**Crystals that contain selenium: shear modulus, formation energy, longitudinal speed of sound and Debye temperature**

The values in the table are computed ones: the shear modulus, formation energy, longitudinal speed of sound and Debye temperature of 15 crystals that contain selenium, from SevenNet-l3i5 runs in SevenNet.

```json
[
  {"crystal": "Zn3CdSe2S2 (P3m1)", "shear modulus (GPa)": 20.1, "formation energy (eV/atom)": -0.69, "longitudinal speed of sound (km/s)": 4.23, "elastic Debye temperature (K)": 241.45},
  {"crystal": "Cd2HgSe2S (I-4m2)", "shear modulus (GPa)": 14.2, "formation energy (eV/atom)": -0.49, "longitudinal speed of sound (km/s)": 3.35, "elastic Debye temperature (K)": 169.42},
  {"crystal": "CoAuSe4 (P2_1/c)", "shear modulus (GPa)": 17.4, "formation energy (eV/atom)": -0.11, "longitudinal speed of sound (km/s)": 3.57, "elastic Debye temperature (K)": 183.96},
  {"crystal": "ZnCd3Te2SeS (Pm)", "shear modulus (GPa)": 14.6, "formation energy (eV/atom)": -0.53, "longitudinal speed of sound (km/s)": 3.44, "elastic Debye temperature (K)": 178.88},
  {"crystal": "Al2CuSe4 (spinel)", "shear modulus (GPa)": 20.9, "formation energy (eV/atom)": -0.65, "longitudinal speed of sound (km/s)": 4.48, "elastic Debye temperature (K)": 251.28},
  {"crystal": "Cd4TeSe3 (P3m1)", "shear modulus (GPa)": 12.3, "formation energy (eV/atom)": -0.57, "longitudinal speed of sound (km/s)": 3.25, "elastic Debye temperature (K)": 160.88},
  {"crystal": "Hg4Te2SeS (P4/mmm)", "shear modulus (GPa)": 13.7, "formation energy (eV/atom)": 0.01, "longitudinal speed of sound (km/s)": 2.72, "elastic Debye temperature (K)": 137.76},
  {"crystal": "CsLuSeS (P2_1/m)", "shear modulus (GPa)": 22.0, "formation energy (eV/atom)": -1.76, "longitudinal speed of sound (km/s)": 3.42, "elastic Debye temperature (K)": 207.63},
  {"crystal": "Mg3ZnSe4 (P4/mmm)", "shear modulus (GPa)": 33.3, "formation energy (eV/atom)": -1.01, "longitudinal speed of sound (km/s)": 4.92, "elastic Debye temperature (K)": 326.57},
  {"crystal": "NaAgSe (P4/mmm)", "shear modulus (GPa)": 9.6, "formation energy (eV/atom)": -0.56, "longitudinal speed of sound (km/s)": 3.21, "elastic Debye temperature (K)": 164.22},
  {"crystal": "Sc2GaInSe6 (R3)", "shear modulus (GPa)": 12.7, "formation energy (eV/atom)": -1.02, "longitudinal speed of sound (km/s)": 3.26, "elastic Debye temperature (K)": 182.81},
  {"crystal": "NbCu3SeS3 (R3m)", "shear modulus (GPa)": 16.8, "formation energy (eV/atom)": -0.59, "longitudinal speed of sound (km/s)": 3.62, "elastic Debye temperature (K)": 232.78},
  {"crystal": "TlBiSeS (P4/mmm)", "shear modulus (GPa)": 15.3, "formation energy (eV/atom)": -0.24, "longitudinal speed of sound (km/s)": 3.00, "elastic Debye temperature (K)": 154.61},
  {"crystal": "La2HSeSF (P-6m2)", "shear modulus (GPa)": 37.3, "formation energy (eV/atom)": -2.31, "longitudinal speed of sound (km/s)": 4.69, "elastic Debye temperature (K)": 313.79},
  {"crystal": "LiGaSe2 (Ima2)", "shear modulus (GPa)": 13.3, "formation energy (eV/atom)": -0.85, "longitudinal speed of sound (km/s)": 3.52, "elastic Debye temperature (K)": 209.35}
]
```

In the formation energy column the two ends are Hg4Te2SeS and La2HSeSF: Hg4Te2SeS has the highest formation energy with 0.01 eV/atom, and La2HSeSF the lowest formation energy with -2.31 eV/atom. Crystals with a higher Debye temperature tend to have a lower formation energy, though this is not a strict rule. Compare CoAuSe4 with Cd4TeSe3. Although CoAuSe4 has a higher Debye temperature (183.96 K versus 160.88 K), its formation energy is higher (-0.11 eV/atom versus -0.57 eV/atom).